Calculated values of change in volume per atom and maximum atomic spin moment for platinum-doped crystals

The table below lists the change in volume per atom and maximum atomic spin moment of 19 platinum-doped crystals, as they were calculated with PBEsol in VASP.

| crystal | crystal structure | defect | change in volume (%) | max. spin moment of an atom (μB) |
|---|---|---|---|---|
| LiMgVO4 | Cmcm | Pt-doped, cell of 28 atoms | 3.3 | 0.310 |
| Ba6Ni5O15 | R32 | Pt-doped, cell of 26 atoms | 2.7 | 1.458 |
| CoMoSi | half-Heusler | Pt-doped, cell of 24 atoms | 2.5 | 0.001 |
| LiZn3SbO6 | R-3c | Pt-doped, cell of 44 atoms | 2.5 | 0.700 |
| Ti2NbAlCo8 | Pmm2 | Pt-doped, cell of 24 atoms | 2.3 | 0.003 |
| MnCo2Si | Heusler | Pt-doped, cell of 32 atoms | 2.3 | 3.044 |
| TaCo2 | cubic Laves | Pt-doped, cell of 24 atoms | 2.1 | 0.292 |
| Co | fcc | Pt-doped, cell of 27 atoms | 2.0 | 1.671 |
| GaNi6Si | P4/mmm | Pt-doped, cell of 32 atoms | 1.7 | 0.138 |
| ZrFe2 | cubic Laves | Pt-doped, cell of 24 atoms | 1.5 | 1.732 |
| AlCoCu2 | P4mm | Pt-doped, cell of 32 atoms | 1.3 | 0.233 |
| FeCo | CsCl type | Pt-doped, cell of 32 atoms | 1.2 | 2.726 |
| Na2SO4 | Fddd | Pt-doped, cell of 28 atoms | 0.5 | 0.733 |
| Li3N | P6/mmm | Pt-doped, +1% biaxial strain in the (0001) plane, cell of 32 atoms | 0.1 | 0.383 |
| Rb3Au3Sb2 | R-3m | Pt-doped, cell of 32 atoms | −0.1 | 0.224 |
| InAgS2 | I-42d | Pt-doped, cell of 32 atoms | −0.8 | 0.457 |
| LiNbO3 | R3c | Pt-doped, cell of 40 atoms | −0.9 | 0.350 |
| SrLiTiH6 | F-43m | Pt-doped, cell of 36 atoms | −1.4 | 0.957 |
| Na2Cd3S4 | P-43m | Pt-doped, cell of 36 atoms | −2.2 | 0.526 |

In this table, knowing the change in volume per atom of a crystal said little about its maximum atomic spin moment. The 3 crystals that contain sulfur had a mean change in volume per atom of −0.8 %, the others one of 1.4 %. The largest change in volume per atom in the table was that of Pt-doped LiMgVO4, 3.3 %, and the smallest was that of Pt-doped Na2Cd3S4, −2.2 %.